### Debye temperature and maximum zone-centre phonon frequency without LO shift calculated for crystals of space group Pm

For 12 crystals of space group Pm we have calculated the Debye temperature and maximum zone-centre phonon frequency without LO shift with PET-OMat-S, using UPET 0.3.1, and the results are collected in the following table.

```
crystal        elastic Debye temperature (K)  max. phonon at Γ, no LO shift (cm⁻¹)
AlGaTl4Sb6                            160.10                                   271
CuAg5Sn2                              166.21                                   146
Zn5HgTe6                              190.14                                   176
Pt3RuSi3Ge                            334.83                                   396
HfTiV2O8                              338.87                                   983
Ti3NiPd4Si8                           354.23                                   455
Nb3Co3Si2GeSn                         359.06                                   481
La2ScAlO6                             388.71                                   699
Co3PtSi2Ge2                           402.25                                   397
Ta2CrMoP4                             412.68                                   423
Ti4Al4NiCu3                           499.99                                   503
Al3Ga3In2N8                           595.54                                   748
```

On the whole, the Debye temperature is higher where the maximum zone-centre phonon frequency without LO shift is higher. This is a tendency, not a strict law. HfTiV2O8 is an exception: its maximum zone-centre phonon frequency without LO shift is higher than that of Ta2CrMoP4 (983 cm⁻¹ against 423 cm⁻¹), yet its Debye temperature is lower, 338.87 K against 412.68 K.